Lattice parameter b and lattice parameter c computed for a set of crystals of space group Cc that contain carbon

The table below lists the lattice parameter b and lattice parameter c of 8 crystals of space group Cc that contain carbon, all calculated with PBE in VASP.

```
crystal,b (Å),c (Å)
HfCO4,8.55,4.026
SnCO4,8.63,4.057
GeCO4,7.62,4.244
SiC2N4,8.74,4.882
Si2CSO,6.25,5.500
SiGeCSO,6.38,5.657
Ge2CSO,6.49,5.743
GeSe4C,9.08,5.859
```

Knowing the lattice parameter b of a crystal here does not tell you much about its lattice parameter c. No crystal in the table has a lattice parameter c above that of GeSe4C (5.859 Å) or below that of HfCO4 (4.026 Å). For SnCO4 the lattice parameter b is 8.63 Å and the lattice parameter c is 4.057 Å. For SiC2N4 the lattice parameter b is almost the same, 8.74 Å, but the lattice parameter c is 4.882 Å. The mean lattice parameter c is 5.633 Å among the 3 crystals that contain sulfur and 4.614 Å among the rest.